# Longitudinal speed of sound, elastic constant C13 and elastic constant C33: crystals that contain gallium

We calculated the longitudinal speed of sound, elastic constant C13 and elastic constant C33 of 13 crystals that contain gallium with SevenNet-l3i5, using SevenNet. The table collects the results.

```
crystal            longitudinal speed of sound (km/s)  C13 (GPa)  C33 (GPa)
LuGaO3 (P6_3cm)                                  5.84     137.24     306.29
GaBiO3 (P6_3/mmc)                                5.16     133.91     194.22
Sc4GaN5 (I4/mmm)                                 8.82     129.65     344.81
YGaIn2N4 (I-4)                                   5.72     119.70     174.56
Ti2GaN (R3m)                                     6.43     104.42     278.90
GaIn2BiO6 (R3)                                   5.31     102.56     177.25
LuAl2GaO6 (R3)                                   6.81      99.74     285.42
Sc2GaInO6 (P-3m1)                                6.56      82.55     247.46
Al3GaO6 (R-3)                                    8.67      64.66     309.75
GaIn3O6 (R-3)                                    5.51      64.54     154.24
Ga5AsP4 (R3m)                                    5.27      36.30     132.01
Al2GaIn2P5 (R3m)                                 5.50      33.08     138.12
AlGa4InSb6 (P3m1)                                3.28      19.05      64.50
```

The longitudinal speed of sound ranges from 3.28 km/s for AlGa4InSb6 up to 8.82 km/s for Sc4GaN5. Crystals with a higher elastic constant C33 mostly have a higher longitudinal speed of sound too.

GaBiO3 and GaIn3O6 go against this. GaBiO3 has the higher elastic constant C33, 194.22 GPa to 154.24 GPa, while its longitudinal speed of sound of 5.16 km/s is lower than the 5.51 km/s of GaIn3O6. Mean longitudinal speed of sound: 5.31 km/s for the 6 crystals that contain indium, 6.71 km/s for all others.